Using MACE with MACE-MPA-0+D3(BJ), we obtained the formation energy, mean nearest-neighbour distance, density and Young's modulus of 7 crystals of four elements, listed below.

```
crystal,structure,formation energy (eV/atom),mean nearest-neighbour distance (Å),density (g/cm³),Young's modulus (GPa)
HfSi2GeO8,C2,-2.7762,1.67,3.768,41.80
ScAlBi2O6,P-6m2,-2.3512,2.05,7.096,122.15
HfZnAl2N4,Pm,-1.2307,1.92,6.179,207.10
ScAl2InSe6,Cm,-0.9443,2.49,4.822,56.39
Al4TeSe2S,P3,-0.6173,2.43,3.504,46.30
Sn4TeSeS6,R3m,-0.4660,2.62,4.988,64.15
Al2Ga2InP5,Pm,-0.4112,2.37,3.610,103.69
```

As a general tendency, the Young's modulus is higher in crystals whose density is higher. Compare ScAl2InSe6 and Al2Ga2InP5: the density is higher for ScAl2InSe6 (4.822 g/cm³ against 3.610 g/cm³), while the Young's modulus of ScAl2InSe6 is lower (56.39 GPa against 103.69 GPa). Among these crystals, HfZnAl2N4 has the highest Young's modulus (207.10 GPa) and HfSi2GeO8 the lowest (41.80 GPa).